# Calculated minimum direct gaps of crystals of three elements

We calculated the minimum direct gaps of 13 crystals of three elements with HSE06@PBE, using GPAW, and the results are collected in the following table. All structures used here were relaxed beforehand with PBEsol. The mean atomic mass is not a calculated quantity but follows directly from the chemical formula.

```
crystal	minimum direct gap (eV)	mean atomic mass (u)
ZrHfO4 (P2_1/c)	5.7	55.6
BaPCl (Cc)	1.6	67.9
Ge3SnO8 (R-3)	2.7	38.7
Ga5As3P2 (Imm2)	1.8	63.5
AgSbO2 (C2/m)	2.7	65.4
Cd3SiO5 (P4/nmm)	2.5	49.5
Ca2Nb2O7 (Cmc2_1)	5.1	34.4
KAu3Se2 (P-3m1)	2.1	131.3
Al4GaP5 (I-4)	2.8	33.3
LuGaO3 (Imm2)	5.1	58.5
Ca4Bi2O (I4/mmm)	1.9	84.9
Ba4Bi2O (I4/mmm)	1.1	140.5
YAlO3 (cubic perovskite)	5.4	32.8
```

- In general, a higher mean atomic mass is accompanied by a smaller minimum direct gap.
- One departure from the trend involves ZrHfO4 and Al4GaP5: ZrHfO4 has the higher mean atomic mass of the two (55.6 u versus 33.3 u) but the larger minimum direct gap (5.7 eV versus 2.8 eV).
- LuGaO3 and Ge3SnO8 likewise do not follow the tendency. With 58.5 u, the mean atomic mass of LuGaO3 is higher than the 38.7 u of Ge3SnO8, but its minimum direct gap (5.1 eV) is larger than that of Ge3SnO8 (2.7 eV).
- The mean atomic mass of Al4GaP5 (33.3 u) is close to that of YAlO3 (32.8 u), whereas the minimum direct gap is clearly different, 2.8 eV against 5.4 eV.